## Calculated density of states near the Fermi level and work function for a set of films that contain cobalt

Using optB86b-vdW within VASP, we calculated the density of states near the Fermi level and work function of 11 films that contain cobalt. The results are collected in the table. Structural relaxation preceded the present calculations and was carried out with PBE.

| crystal | crystal structure | film | DOS within 0.2 eV of the Fermi level (states/eV per atom) | work function (eV) |
|---|---|---|---|---|
| CoPd(11-20) | R-3m | 9.4 Å | 1.293 | 4.7 |
| CoCu(11-20) | WC type | 6.2 Å | 1.147 | 4.7 |
| HfCo2Si2(100) | I4/mmm | 7.5 Å | 1.013 | 4.7 |
| MnCoGe(11-20) | P6_3/mmc | 8.2 Å | 0.883 | 4.8 |
| CoPtSiGe(100) | P2_1 | 4.8 Å | 0.871 | 5.0 |
| CoGe(100) | C2/m | 11.6 Å | 0.751 | 4.7 |
| CaCo2Ge2(101) | I4/mmm | 11.1 Å | 0.697 | 4.5 |
| CoNiAs2(11-20) | P-3m1 | 7.2 Å | 0.622 | 5.1 |
| CoSi2(111) | fluorite | 12.4 Å | 0.533 | 5.2 |
| CoNiSi2(001) | P2_1 | 13.4 Å | 0.493 | 4.9 |
| Al5GaCo(001) | – | 13 Å, Ga at the surface | 0.448 | 4.3 |

Within this table, no clear relation between the work function and the density of states near the Fermi level is apparent. Of all entries, CoPd(11-20) shows the highest density of states near the Fermi level, 1.293 states/eV per atom, whereas the density of states near the Fermi level of Al5GaCo(001), 0.448 states/eV per atom, is the lowest.